I used VASP 6.6.1 with r2SCAN to calculate the minimum direct gaps of 11 crystals of space group P3m1, and the table lists the results. All structures had first been relaxed using PBEsol. The mean atomic mass in the table is not a result of the calculations but follows from the chemical formula.

```
crystal    mean atomic mass (u)  minimum direct gap (eV)
CdPb2SeS2                   112                     0.92
ZnPb2SeS2                   104                     0.71
Cd4TeSe3                    102                     0.63
HgPb2SeS2                   126                     0.80
ZrHfTiO6                     46                     2.41
BaZn2AsP                     75                     0.89
Y2Sc3InN6                    43                     1.53
HgPbSeS                     130                     0.94
Al2InP3                      44                     2.06
Ti3SnO8                      33                     3.99
Al3SbP2                      44                     1.15
```

The minimum direct gap is largest for Ti3SnO8 and smallest for Cd4TeSe3, with values of 3.99 eV and 0.63 eV. Crystals with a larger minimum direct gap mostly have a lower mean atomic mass.

The tendency does not hold for HgPbSeS and Cd4TeSe3. The minimum direct gap is 0.94 eV for HgPbSeS and 0.63 eV for Cd4TeSe3, so it is larger for HgPbSeS, whereas the mean atomic mass of HgPbSeS (130 u) is higher than that of Cd4TeSe3 (102 u). No consistent trend in minimum direct gap appears along ZnPb2SeS2 0.71 eV, CdPb2SeS2 0.92 eV, HgPb2SeS2 0.80 eV, even though only one element changes down a group. Crystals that contain selenium, of which there are 5, average 0.80 eV in minimum direct gap, while the others average 2.00 eV. Calculations of this kind do not show whether all of these crystals can be made, and some of them exist only on paper.